We calculated the band gap, effective hole mass, volume per atom and density of 12 crystals of four elements with r2SCAN, using VASP, and collected the results in the table.

| crystal | band gap (eV) | hole mass (mₑ) | volume per atom (Å³) | density (g/cm³) |
|---|---|---|---|---|
| Si2GeSnO8 (Immm) | 3.3 | 1.3 | 9.234 | 5.63 |
| ScAl2In2N5 (I-4m2) | 1.5 | 0.9 | 13.163 | 5.03 |
| MgBeCd2S4 (P3m1) | 2.2 | 0.6 | 21.961 | 3.65 |
| Y3Sc2GaN6 (P3m1) | 0.7 | 0.5 | 12.692 | 5.56 |
| Zn2Pb3Te4Se (C2/m) | 0.5 | 0.4 | 32.290 | 6.90 |
| MgSiAsP (I2_12_12_1) | 1.6 | 0.3 | 22.017 | 2.98 |
| Ca8Bi3AsO2 (Amm2) | 1.3 | 0.3 | 25.778 | 4.85 |
| Ge5Te3SeS (Cm) | 0.6 | 0.3 | 25.822 | 5.51 |
| ZnCd3TeSe3 (Amm2) | 1.0 | 0.2 | 28.774 | 5.53 |
| CaCdHg6S8 (P-42m) | 0.5 | 0.2 | 26.655 | 6.28 |
| Ge3Sb2Te3Se3 (Cm) | 0.5 | 0.2 | 29.143 | 5.60 |
| Ge4Sn4Te7Se (Cm) | 0.4 | 0.1 | 30.283 | 5.95 |

- Crystals with a larger volume per atom mostly have a smaller band gap.
- One pair that goes against it is MgSiAsP (volume per atom 22.017 Å³, band gap 1.6 eV) and Y3Sc2GaN6 (volume per atom 12.692 Å³, band gap 0.7 eV). MgSiAsP has the larger volume per atom, yet its band gap is larger.
- The 5 crystals that contain selenium have a mean volume per atom of 29.262 Å³, the others one of 18.786 Å³.